The following table gives product of resistivity and mean free path, Drude plasma energy and formation energy for 18 crystals that contain iridium, as calculated by the unnamed code at the r2SCAN level.

```
crystal      structure  resistivity × mean free path (×10⁻¹⁶ Ω m²)  Drude plasma energy (eV)  formation energy (eV/atom)
YIr2Si2         I4/mmm                                       16.84                     4.448                     -1.1811
Al2PtIr        Heusler                                        8.13                     6.532                     -0.9356
Al2CoIr        Heusler                                       19.14                     4.126                     -0.8020
TaIr3       Cu3Au type                                       13.78                     5.384                     -0.7433
TiAlCuIr         F-43m                                       10.62                     3.915                     -0.7248
TiTaIrMo         F-43m                                       21.23                     3.780                     -0.6493
TiIrWMo          F-43m                                       11.50                     4.251                     -0.3564
Al5Ir             Pmmm                                        8.60                     7.724                     -0.3374
Ni2Ir2SiGe        P4mm                                       11.53                     3.467                     -0.3128
PtIrWMo           Pmmm                                        9.56                     6.214                     -0.2821
IrRu5              R32                                        5.31                     8.029                     -0.0391
AgIr2W          P4/mmm                                        6.54                     7.157                      0.0078
CuPtIrRu          P3m1                                        6.22                     6.322                      0.0603
TiAgIrRu          P3m1                                        7.98                     4.324                      0.0999
CuIr            P4/mmm                                        4.41                     7.614                      0.2726
AgIr           WC type                                        8.73                     6.168                      0.3785
CuIr2           I4/mcm                                        9.37                     4.231                      0.4082
AuIr           WC type                                        6.62                     6.837                      0.4505
```

- Product of resistivity and mean free path: maximum 21.23 ×10⁻¹⁶ Ω m² for TiTaIrMo, minimum 4.41 ×10⁻¹⁶ Ω m² for CuIr.
- The data show a general tendency for product of resistivity and mean free path to fall as Drude plasma energy rises.
- One exception: Drude plasma energy is 7.724 eV for Al5Ir and 6.322 eV for CuPtIrRu, while product of resistivity and mean free path is 8.60 ×10⁻¹⁶ Ω m² for Al5Ir and 6.22 ×10⁻¹⁶ Ω m² for CuPtIrRu, so the product of resistivity and mean free path of Al5Ir is larger despite its higher Drude plasma energy.
- Mean product of resistivity and mean free path: 6.50 ×10⁻¹⁶ Ω m² for the 3 crystals that contain ruthenium, 11.11 ×10⁻¹⁶ Ω m² for the rest.

Not all of these crystals are necessarily makeable. The calculations do not address this, and some crystals exist only on paper.